Calculations with PBEsol in Quantum ESPRESSO were carried out for 20 films that contain phosphorus. The table lists the resulting ionisation energy, minimum direct gap and surface energy.

\begin{tabular}{lrrrrr}
\hline
crystal & crystal structure & film & ionisation energy (eV) & minimum direct gap (eV) & surface energy (J/m²) \\
\hline
AlPO4(100) & I-4 & 5.1 Å & 8.418 & 5.725 & 0.5 \\
GaAlP2(11-20) & P3m1 & 11.5 Å & 5.579 & 1.679 & 0.8 \\
AlGa4As4P(100) & Imm2 & 4.0 Å & 5.369 & 1.641 & 0.6 \\
Al3P2N(11-20) & P3m1 & 7.2 Å & 5.555 & 1.616 & 0.6 \\
AlIn2P3(010) & Imm2 & 18.2 Å & 5.284 & 1.428 & 0.7 \\
Ga2InP3(010) & Imm2 & 11.8 Å & 5.287 & 1.412 & 0.8 \\
In5Sb3P2(100) & Imm2 & 4.4 Å & 5.012 & 1.395 & 0.4 \\
Cd2PI(11-20) & P3m1 & 8.7 Å & 5.291 & 1.337 & 0.2 \\
GaIn3P4(11-20) & R3m & 10.2 Å & 5.224 & 1.240 & 0.7 \\
AlTlAsP(11-20) & P3m1 & 8.2 Å & 5.338 & 1.165 & 0.5 \\
AlGa2InP4(010) & Cm & 5.9 Å & 5.638 & 1.117 & 0.8 \\
AlIn2Sb2P(010) & Cm & 8.8 Å & 4.964 & 1.107 & 0.5 \\
Ga2In3AsP4(010) & Imm2 & 8.1 Å & 5.029 & 1.051 & 0.7 \\
GaIn4As4P(11-20) & R3m & 8.4 Å & 5.005 & 0.991 & 0.6 \\
ZnPbPF(100) & P4/nmm & 5.9 Å & 4.830 & 0.990 & 0.6 \\
AlGaInP3(010) & Cm & 5.9 Å & 5.460 & 0.825 & 0.9 \\
Ga2InSbP2(100) & I-4m2 & 4.1 Å & 4.768 & 0.781 & 0.5 \\
InBP2(11-20) & R3m & 7.3 Å & 5.024 & 0.754 & 0.2 \\
SrCaPCl(110) & P4/mmm & 9.1 Å & 3.388 & 0.679 & 0.3 \\
Hf4P4C(100) & I4/mmm & 4.5 Å & 4.385 & 0.636 & 0.9 \\
\hline
\end{tabular}

A higher ionisation energy mostly went together with a larger minimum direct gap. The trend did not hold for AlGaInP3(010) compared with In5Sb3P2(100). Although AlGaInP3(010) had the higher ionisation energy (5.460 eV versus 5.012 eV), its minimum direct gap (0.825 eV) was smaller than that of In5Sb3P2(100) (1.395 eV). The tendency likewise did not hold for AlGa2InP4(010) and AlIn2P3(010). The ionisation energy of AlGa2InP4(010) was higher at 5.638 eV, compared with 5.284 eV for AlIn2P3(010), while its minimum direct gap was smaller, at 1.117 eV compared with 1.428 eV. The largest minimum direct gap in the table belonged to AlPO4(100), at 5.725 eV, and the smallest to Hf4P4C(100), at 0.636 eV.